In this section we compare 10 crystals that contain zirconium. With PET-OMAD-S in UPET 0.3.1, we calculate their density and mean nearest-neighbour distance, which the table lists. The formula of each crystal fixes its mean atomic mass, so this column is not a result of the calculations.

| crystal | structure | mean atomic mass (u) | density (g/cm³) | mean nearest-neighbour distance (Å) |
|---|---|---|---|---|
| ZrBe5 | R32 | 23 | 3.3 | 2.3109 |
| Sr2ZrTiO6 | Fm-3m | 41 | 5.3 | 2.1343 |
| ZrHfS4 | P2_1/m | 66 | 5.7 | 2.5474 |
| Zr3AlC2 | P6_3/mmc | 54 | 5.8 | 2.3969 |
| Zr4TeO7 | Pmm2 | 50 | 5.9 | 2.1068 |
| Zr2Ge2SeS | P4mm | 73 | 6.8 | 2.6763 |
| Zr2Pb3Se7 | I4/mmm | 113 | 6.8 | 2.7108 |
| Zr2Zn | I4/mmm | 83 | 7.0 | 2.8852 |
| LuZr | Cm | 133 | 9.0 | 3.1467 |
| ZrHf2CN2 | Immm | 81 | 11.5 | 2.2649 |

The largest mean nearest-neighbour distance we find is that of LuZr, 3.1467 Å, and the smallest mean nearest-neighbour distance is that of Zr4TeO7, 2.1068 Å. Most crystals follow one pattern here: the higher the mean atomic mass, the larger the mean nearest-neighbour distance. Compared with ZrBe5, Zr4TeO7 goes against the trend. It has a higher mean atomic mass, 50 u instead of 23 u, and still its mean nearest-neighbour distance of 2.1068 Å is smaller than the 2.3109 Å of ZrBe5.